Cohesive energy, density and lattice parameter a of crystals with the zinc-blende structure

In the table below, 13 crystals with the zinc-blende structure are listed together with their cohesive energy, density and lattice parameter a, which were calculated with AFQMC using the unnamed plane-wave code.

\begin{tabular}{lrrr}
\hline
crystal & cohesive energy (eV/atom) & density (g/cm³) & a (Å) \\
\hline
SiC & 6.47 & 3.214 & 4.36 \\
BeO & 6.17 & 2.991 & 3.82 \\
GeC & 5.46 & 5.891 & 4.57 \\
BAs & 4.63 & 5.221 & 4.78 \\
BeS & 4.57 & 2.379 & 4.86 \\
BeSe & 4.08 & 4.319 & 5.13 \\
MgS & 3.98 & 2.076 & 5.65 \\
AlAs & 3.88 & 3.692 & 5.68 \\
GaP & 3.76 & 4.162 & 5.44 \\
BeTe & 3.49 & 5.087 & 5.63 \\
GaAs & 3.39 & 5.317 & 5.65 \\
ZnTe & 2.46 & 5.678 & 6.09 \\
CdTe & 2.29 & 5.805 & 6.50 \\
\hline
\end{tabular}

Crystals with a larger lattice parameter a mostly have a lower cohesive energy. MgS and GaP run against this tendency. Although MgS has the larger lattice parameter a (5.65 Å, compared with 5.44 Å for GaP), its cohesive energy of 3.98 eV/atom is higher than the 3.76 eV/atom of GaP. A further exception is given by AlAs and BeTe. The larger lattice parameter a is found for AlAs (5.68 Å against 5.63 Å), yet its cohesive energy (3.88 eV/atom) is higher than that of BeTe (3.49 eV/atom).